Below are the minimum direct gaps of 10 crystals of space group R-3m, obtained from LDA calculations in GPAW 26.7.0. Structural relaxation preceded these calculations and used HSE06. The mean atomic mass is independent of the calculations, being determined by the formula.

```
crystal,minimum direct gap (eV),mean atomic mass (u)
MgGeN2,0.90,31
BaGeF6,5.77,40
BaSnF6,4.94,46
AlCuO2,2.59,31
CsIBr2,2.14,105
MgCN2,4.33,16
BaSiF6,7.34,35
SrCN2,3.86,32
CdCN2,2.25,38
ZnCN2,3.17,26
```

No consistent trend links the mean atomic mass to the minimum direct gap here. Averaged over the 3 crystals that contain fluorine, the minimum direct gap is 6.02 eV, against 2.75 eV for the rest.